# Maximum atomic spin moment and gap between filled and empty levels in point defects in crystals that contain titanium

This table gives calculated maximum atomic spin moment and gap between filled and empty levels of 13 point defects in crystals that contain titanium. The calculations were done with r2SCAN in the unnamed code. The calculations start from structures that had already been relaxed with PBE.

| crystal | crystal structure | defect | max. spin moment of an atom (μB) | gap between filled and empty levels (eV) |
|---|---|---|---|---|
| TiSiO4 | P2 | In-doped, cell of 36 atoms | 0.14 | 0.000 |
| Ti2N2O | Cmc2_1 | N interstitial, cell of 31 atoms | 0.16 | 0.787 |
| BaTiO3 | P4mm | O vacancy (2-fold site), cell of 39 atoms | 0.16 | 0.000 |
| La4Ti3O12 | R-3 | Zr-doped, cell of 38 atoms | 0.29 | 0.000 |
| TiSe2O6 | P2_1/c | Ta-doped, cell of 36 atoms | 0.30 | 0.000 |
| ZrTiPb2O6 | Pmm2 | Zr-on-Pb antisite, cell of 30 atoms | 0.38 | 0.000 |
| Mg2TiO4 | spinel | Mg-on-Ti antisite, cell of 28 atoms | 0.39 | 0.263 |
| HfTiO4 | C2/m | Hf vacancy, cell of 35 atoms | 0.41 | 0.505 |
| ZrTi3O8 | C222 | Ti interstitial, cell of 37 atoms | 0.43 | 0.081 |
| Ba2HfTiO6 | Amm2 | N-doped, cell of 40 atoms | 0.62 | 1.411 |
| ZrHfTi2O8 | Pmm2 | N-doped, cell of 24 atoms | 0.63 | 0.952 |
| TiVP4O14 | P1 | O interstitial, cell of 41 atoms | 0.81 | 0.709 |
| TiCoO3 | R-3 | Hf-doped, cell of 40 atoms | 2.54 | 1.050 |

In general, the maximum atomic spin moment increases with the gap between filled and empty levels, though not in every case. The N interstitial in Ti2N2O and the Ti interstitial in ZrTi3O8 go against this. The N interstitial in Ti2N2O has the larger gap between filled and empty levels (0.787 eV against 0.081 eV), yet its maximum atomic spin moment, 0.16 μB, is smaller than that of the Ti interstitial in ZrTi3O8, 0.43 μB. Hf-doped TiCoO3 has the largest maximum atomic spin moment in the table (2.54 μB), and In-doped TiSiO4 has the smallest maximum atomic spin moment (0.14 μB).